**Density and mean nearest-neighbour distance of selected crystals of space group P4/mmm that contain iron**

Calculation setup: PET-OMat-S, code UPET. The table gives density and mean nearest-neighbour distance for 14 crystals of space group P4/mmm that contain iron. The average atomic mass column is taken from the chemical formula, not computed.

\begin{tabular}{lrrr}
\hline
crystal & density (g/cm³) & mean nearest-neighbour distance (Å) & mean atomic mass (u) \\
\hline
Fe7CoN2 & 7.32 & 2.04 & 47.8 \\
Fe2Co2N & 7.65 & 2.02 & 48.7 \\
TiVFe2 & 7.06 & 2.51 & 52.6 \\
Fe6GeSnC2 & 8.49 & 2.04 & 55.0 \\
Mn6FeNi7 & 7.73 & 2.51 & 56.9 \\
MnFe6Ge & 8.35 & 2.45 & 57.8 \\
Fe2CoNi5 & 8.76 & 2.48 & 58.0 \\
MnFeNi4Pd2 & 9.31 & 2.58 & 69.8 \\
Nb2MnFe & 8.49 & 2.66 & 74.1 \\
Fe4Co3Pt & 10.13 & 2.47 & 74.4 \\
FeCoNi5Pt & 10.81 & 2.51 & 75.4 \\
FeNi7Pt6 & 14.85 & 2.56 & 116.9 \\
FeNiIr2 & 15.99 & 2.61 & 124.7 \\
FePt3 & 17.85 & 2.76 & 160.3 \\
\hline
\end{tabular}

As a rule, mean nearest-neighbour distance and mean atomic mass go up together here: a larger mean nearest-neighbour distance mostly comes with a higher mean atomic mass. TiVFe2 goes against this: its mean nearest-neighbour distance is larger than that of MnFe6Ge (2.51 Å against 2.45 Å), yet its mean atomic mass is lower (52.6 u against 57.8 u).